Point defects in crystals that contain oxygen: maximum atomic spin moment and maximum gap near the Fermi level

For 9 point defects in crystals that contain oxygen I ran LDA calculations in GPAW. The table shows the resulting maximum atomic spin moment and maximum gap near the Fermi level. All geometries had been relaxed with PBEsol before I ran these calculations.

```
crystal    crystal structure                                           defect  max. spin moment of an atom (μB)  max. gap near the Fermi level (eV)
GeC3O8                    C2                       Ga-doped, cell of 24 atoms                               0.1                                4.18
BaGaBH2O3             P6_3/m                                           25% Ge                               0.1                                1.53
Pb2CBr2O3             P4/mbm                       Se-doped, cell of 32 atoms                               0.2                                2.09
TeSO6                    R-3                     Te vacancy, cell of 31 atoms                               0.4                                0.60
Na2NiO2                 Immm  25% Al, −0.5% biaxial strain in the (100) plane                               0.6                                0.26
ZnSiO3                  C2/m                     Si vacancy, cell of 29 atoms                               0.6                                2.40
TaVO5                 P4/nmm                      V vacancy, cell of 27 atoms                               0.7                                0.99
TiSiO4                  P321                       Ag-doped, cell of 36 atoms                               0.8                                2.76
SiO2                  P6_322                 O interstitial, cell of 37 atoms                               1.1                                4.23
```

The O interstitial in SiO2 has the largest maximum gap near the Fermi level in the table at 4.23 eV, and Na2NiO2 with 25% Al has the smallest maximum gap near the Fermi level at 0.26 eV. The maximum gap near the Fermi level tells you little about the maximum atomic spin moment in this table. I don't see a consistent pattern. The 3 crystals that contain silicon have a mean maximum gap near the Fermi level of 3.13 eV, the others one of 1.61 eV.